# Computed Young's modulus, elastic constant C11 and maximum zone-centre phonon frequency without LO shift for a set of crystals of space group R-3

Each row of the table corresponds to one of 14 crystals of space group R-3 and gives its Young's modulus, elastic constant C11 and maximum zone-centre phonon frequency without LO shift. The values were calculated with MACE-MPA-0 using MACE.

```
crystal    Young's modulus (GPa)  C11 (GPa)  max. phonon at Γ, no LO shift (cm⁻¹)
ZnHgC2O6                   66.02     166.98                               1332.58
TiHgB2O6                   80.87     242.09                               1146.03
MgTiBi2O6                 152.65     200.94                                658.34
Ag2ReMoO6                 157.64     239.13                                642.67
ZrNiO3                    179.40     265.67                                622.60
LaIrPb2O6                  69.13     109.92                                610.93
La2TiSnO6                  66.31     207.28                                606.96
InAgGe2O6                  60.32     237.16                                555.51
MgNi4S6                    75.63     144.39                                347.53
AlGa8Ni6                  171.50     206.55                                330.38
GaInS3                     58.97     120.55                                320.39
ZnPbCl6                    29.25      28.94                                251.06
ZnGeSe3                    24.52      90.40                                219.71
Mn5CuSe6                   51.95      84.79                                177.18
```

In general, the elastic constant C11 follows the maximum zone-centre phonon frequency without LO shift: where the maximum zone-centre phonon frequency without LO shift is higher, the elastic constant C11 is usually higher too. One departure from this trend is ZnHgC2O6: its maximum zone-centre phonon frequency without LO shift of 1332.58 cm⁻¹ is higher than that of ZrNiO3 (622.60 cm⁻¹), yet its elastic constant C11, 166.98 GPa, is lower than the 265.67 GPa of ZrNiO3. A further exception is LaIrPb2O6, which has a higher maximum zone-centre phonon frequency without LO shift than AlGa8Ni6 (610.93 cm⁻¹ against 330.38 cm⁻¹), yet its elastic constant C11, at 109.92 GPa, is lower than that of AlGa8Ni6, which is 206.55 GPa. Among the crystals listed, the highest maximum zone-centre phonon frequency without LO shift belongs to ZnHgC2O6 (1332.58 cm⁻¹) and the lowest maximum zone-centre phonon frequency without LO shift to Mn5CuSe6 (177.18 cm⁻¹). For the 8 crystals that contain oxygen, the mean maximum zone-centre phonon frequency without LO shift comes to 771.95 cm⁻¹, against 274.38 cm⁻¹ for the other entries.